# Crystals of space group Cm: mean nearest-neighbour distance and band gap

For 9 crystals of space group Cm, the mean nearest-neighbour distance and band gap were calculated with PBE+D3(BJ) using VASP, and the results are collected in the table below.

```
crystal       mean nearest-neighbour distance (Å)  band gap (eV)
Hf5Te2Se2S6                                 2.585           0.00
ReMoSe2S2                                   2.427           0.00
InBi2Sb3Te9                                 3.022           0.00
BiSb3Te3Se2S                                2.867           0.00
GaInTeSe                                    2.621           0.29
As2Se2S                                     2.460           0.69
Ga2InSe2S                                   2.442           0.79
Ga5InS6                                     2.355           1.41
MgSnO2                                      2.055           2.39
```

- Among the 4 crystals that contain tellurium, the band gap averages 0.07 eV, whereas the remaining crystals average 1.06 eV.
- The mean nearest-neighbour distance and the band gap tend to move in opposite directions: crystals with a larger mean nearest-neighbour distance mostly show a smaller band gap.
- Compared with ReMoSe2S2, GaInTeSe has the larger mean nearest-neighbour distance (2.621 Å against 2.427 Å) and nevertheless the larger band gap (0.29 eV against 0.00 eV), contrary to the tendency.